Calculated transverse speed of sound, mean nearest-neighbour distance and minimum direct gap for crystals that contain oxygen

This table collects calculated transverse speed of sound, mean nearest-neighbour distance and minimum direct gap for 20 crystals that contain oxygen, obtained with PBEsol in VASP 6.6.1.

| crystal | structure | transverse speed of sound (km/s) | mean nearest-neighbour distance (Å) | minimum direct gap (eV) |
|---|---|---|---|---|
| CaGeO3 | cubic perovskite | 4.958 | 2.02 | 1.909 |
| Na2AlCoO4 | C2/m | 4.755 | 2.02 | 1.094 |
| ZrSiO4 | I4_1/amd | 4.678 | 1.72 | 4.954 |
| Al2Ga2GeO8 | C2/m | 4.312 | 1.85 | 3.024 |
| SrCaO2 | R-3m | 3.920 | 2.46 | 3.470 |
| YPO4 | I4_1/amd | 3.860 | 1.67 | 6.044 |
| TiO2 | I4_1/amd | 3.830 | 1.93 | 2.405 |
| ScTaO4 | Cmmm | 3.747 | 2.00 | 2.542 |
| YOF | R-3m | 3.573 | 2.30 | 4.944 |
| LiTaO2 | P6_3/mmc | 3.453 | 2.11 | 1.916 |
| WO3 | Cmcm | 3.282 | 1.82 | 1.244 |
| RbNbO3 | Amm2 | 3.029 | 2.08 | 2.948 |
| Mg2ZnCdO4 | P-4m2 | 2.698 | 2.00 | 1.312 |
| Na2GaH4ClO4 | P4/nmm | 2.552 | 1.39 | 4.124 |
| MgH4Cl2O2 | C2/m | 2.286 | 1.36 | 5.425 |
| Ti2GeO6 | C2 | 2.077 | 1.77 | 3.860 |
| K2Na2Br2O | I4/mmm | 1.940 | 2.49 | 1.137 |
| ZrHf2O6 | C222 | 1.662 | 1.94 | 4.671 |
| GaAu2BiO4 | P-3m1 | 1.630 | 2.07 | 1.000 |
| BaO | zinc blende | 1.390 | 2.54 | 3.567 |

The highest transverse speed of sound belongs to CaGeO3, at 4.958 km/s, while BaO has the lowest, at 1.390 km/s. No clear connection between the transverse speed of sound and the mean nearest-neighbour distance can be seen in this table.